In the table that follows, 17 crystals that contain oxygen are listed together with their density, mean nearest-neighbour distance and minimum direct gap, as calculated with BLYP in VASP. It should be borne in mind that the mean atomic mass is determined by the chemical formula alone and was not calculated.

| crystal | density (g/cm³) | mean atomic mass (u) | mean nearest-neighbour distance (Å) | minimum direct gap (eV) |
|---|---|---|---|---|
| ZrHfO4 (Pmmn) | 7.8 | 55.62 | 2.08 | 4.2 |
| SiO2 (C222_1) | 2.0 | 20.03 | 1.62 | 5.5 |
| MgO (zinc blende) | 2.7 | 20.15 | 2.00 | 3.7 |
| ScAlO3 (Cc) | 2.6 | 23.99 | 1.83 | 4.1 |
| Ca4Bi2O (I4/mmm) | 5.1 | 84.90 | 2.76 | 1.2 |
| Ti3SnO8 (Immm) | 4.7 | 32.53 | 1.99 | 1.6 |
| SnPbO3 (cubic perovskite) | 8.6 | 74.78 | 2.26 | 1.6 |
| TiSi2O6 (C222) | 2.3 | 22.23 | 1.66 | 4.0 |
| PbTiO3 (cubic perovskite) | 7.8 | 60.61 | 2.17 | 1.7 |
| Zr2HfO6 (I4/mmm) | 7.4 | 50.77 | 2.23 | 3.5 |
| GeO2 (rutile) | 5.7 | 34.88 | 1.92 | 0.8 |
| MgO (rock salt) | 3.4 | 20.15 | 2.13 | 4.6 |
| MgO (CsCl type) | 3.5 | 20.15 | 2.31 | 3.4 |
| HfSiO4 (F-43m) | 3.2 | 45.10 | 1.69 | 4.8 |
| TiSiO4 (F-43m) | 1.8 | 23.32 | 1.67 | 4.0 |
| Al4CN2O (I-42m) | 3.0 | 20.49 | 1.93 | 2.8 |
| SiO2 (P6_222) | 2.3 | 20.03 | 1.63 | 5.7 |

At one end of the range lies Ca4Bi2O, with a mean nearest-neighbour distance of 2.76 Å, and at the other end lies SiO2 (C222_1), with a mean nearest-neighbour distance of 1.62 Å. In general, a larger mean nearest-neighbour distance is accompanied by a higher density, although the relation is not strict. Comparison of MgO (CsCl type) with ZrHfO4 shows a departure from this pattern. The mean nearest-neighbour distance of MgO (CsCl type) is larger (2.31 Å compared with 2.08 Å), whereas its density is lower (3.5 g/cm³ compared with 7.8 g/cm³). Although PbTiO3 and MgO (rock salt) hardly differ in the mean nearest-neighbour distance, at 2.17 Å and 2.13 Å, a clear difference is seen in the density, at 7.8 g/cm³ and 3.4 g/cm³.